Computed volume per atom, elastic constant C33 and elastic constant C12, crystals of three elements

This table holds volume per atom, elastic constant C33 and elastic constant C12 of 10 crystals of three elements, each computed with PET-OMat-S using UPET.

| crystal | volume per atom (Å³) | C33 (GPa) | C12 (GPa) |
|---|---|---|---|
| CdPbTe2 (R3m) | 42.13 | 39.9 | 21 |
| Ca2SbI (P3m1) | 39.61 | 48.2 | 15 |
| HgPb4Se5 (I4/mmm) | 29.01 | 90.0 | 40 |
| GeSn2S3 (P-3m1) | 23.30 | 81.0 | 29 |
| TiAl2Ag (P-6m2) | 16.64 | 179.0 | 70 |
| CuAgN (P6_3/mmc) | 13.05 | 106.4 | 272 |
| VMn5Co4 (P4/mmm) | 11.76 | 268.0 | 125 |
| Li3PO4 (I-42m) | 9.88 | 100.5 | 35 |
| Al3InN4 (P4/mmm) | 9.79 | 277.2 | 39 |
| FePdB2 (I-4m2) | 9.28 | 250.3 | 157 |

Al3InN4 has the highest elastic constant C33 (277.2 GPa), CdPbTe2 the lowest (39.9 GPa). As a rule, though not without exceptions, a crystal with a larger volume per atom has a lower elastic constant C33. Not every pair follows this. For TiAl2Ag the volume per atom is 16.64 Å³, for Li3PO4 it is 9.88 Å³, yet the elastic constant C33 of TiAl2Ag, at 179.0 GPa, is higher than the 100.5 GPa of Li3PO4. The volume per atom of Li3PO4 is 9.88 Å³, that of Al3InN4 is 9.79 Å³, nearly the same. The elastic constant C33 is 100.5 GPa for Li3PO4 but 277.2 GPa for Al3InN4.